**Mean nearest-neighbour distance, Fermi velocity and formation energy across crystals of space group P-6m2**

Below are 10 crystals of space group P-6m2. For each, mean nearest-neighbour distance, Fermi velocity and formation energy were computed with AM05 in Quantum ESPRESSO.

| crystal | mean nearest-neighbour distance (Å) | mean Fermi velocity (×10⁵ m/s) | formation energy (eV/atom) |
|---|---|---|---|
| Au2PdSn | 2.72 | 6.86 | 0.0174 |
| AgAu2Sn | 2.74 | 7.72 | 0.0157 |
| Al2CuAg | 2.60 | 8.83 | −0.0940 |
| NbRuN2 | 2.16 | 2.58 | −0.1198 |
| TiAl2Ag | 2.77 | 3.81 | −0.2399 |
| Al2NiAg | 2.52 | 7.09 | −0.2681 |
| ZrVC2 | 2.12 | 4.15 | −0.2926 |
| NbVC2 | 2.06 | 4.50 | −0.3199 |
| NbVN2 | 2.11 | 2.43 | −1.2163 |
| TiNbN2 | 2.16 | 2.53 | −1.3901 |

Where the Fermi velocity is higher, the formation energy is mostly higher too. One exception is NbVC2. Its Fermi velocity is higher than that of NbRuN2, 4.50 ×10⁵ m/s against 2.58 ×10⁵ m/s. Yet its formation energy is lower, −0.3199 eV/atom against −0.1198 eV/atom.

Al2CuAg and Au2PdSn likewise go against the tendency. With 8.83 ×10⁵ m/s, Al2CuAg has the higher Fermi velocity of the two. Au2PdSn has 6.86 ×10⁵ m/s. Yet the formation energy of Al2CuAg, −0.0940 eV/atom, is lower than that of Au2PdSn, 0.0174 eV/atom. The Fermi velocity ranges from 2.43 ×10⁵ m/s for NbVN2 to 8.83 ×10⁵ m/s for Al2CuAg.